Calculated formation energy and net spin moment per atom for crystals that contain iridium

Below are the formation energy and net spin moment per atom of 21 crystals that contain iridium. Each value was computed with PBE in Quantum ESPRESSO.

```
crystal              formation energy (eV/atom)  net moment per atom (μB)
Co2Ir (I4/mcm)                            0.386                     1.293
AlCoIr2 (P-3m1)                          -0.278                     0.000
Co3Ir2 (Immm)                             0.045                     0.969
Ni2Cu3Ir (P3m1)                           0.075                     0.222
FePtIr6 (P4/mmm)                          0.024                     0.312
Mn3IrO (P-4m2)                           -0.472                     0.101
SrCaIr2O6 (Amm2)                         -1.647                     0.070
Mn3IrN (P-4m2)                           -0.334                     0.000
Fe2Ni3Pd2Ir (Pmm2)                       -0.018                     1.198
Al2CoIr (P4/mmm)                         -0.746                     0.056
Cu3Pt2Ir (P3m1)                           0.003                     0.142
VIrO3 (R3c)                              -1.293                     0.000
Co4Ir (C2/m)                              0.049                     1.455
Co3Ir (Pmm2)                              0.016                     1.359
AlCoNiIr (F-43m)                         -0.293                     0.568
FeAuIr6 (P4/mmm)                          0.169                     0.395
Cs2IrI3Cl3 (R3m)                         -1.051                     0.111
CoIrRu (Imm2)                             0.025                     0.280
Ta2IrRuO8 (Cmmm)                         -1.829                     0.075
Mn6CoIrN2 (Fm-3m)                        -0.132                     0.952
Al4CoRhIr2 (P4/mmm)                      -0.871                     0.060
```

In most of the table, where the formation energy is higher, the net spin moment per atom is larger as well. Compare Ni2Cu3Ir (formation energy 0.075 eV/atom, net spin moment per atom 0.222 μB) with Fe2Ni3Pd2Ir (formation energy -0.018 eV/atom, net spin moment per atom 1.198 μB). The formation energy is higher for Ni2Cu3Ir, but the net spin moment per atom is smaller, contrary to the tendency. Among the 4 crystals that contain oxygen, the formation energy averages -1.310 eV/atom, and among the others it averages -0.172 eV/atom.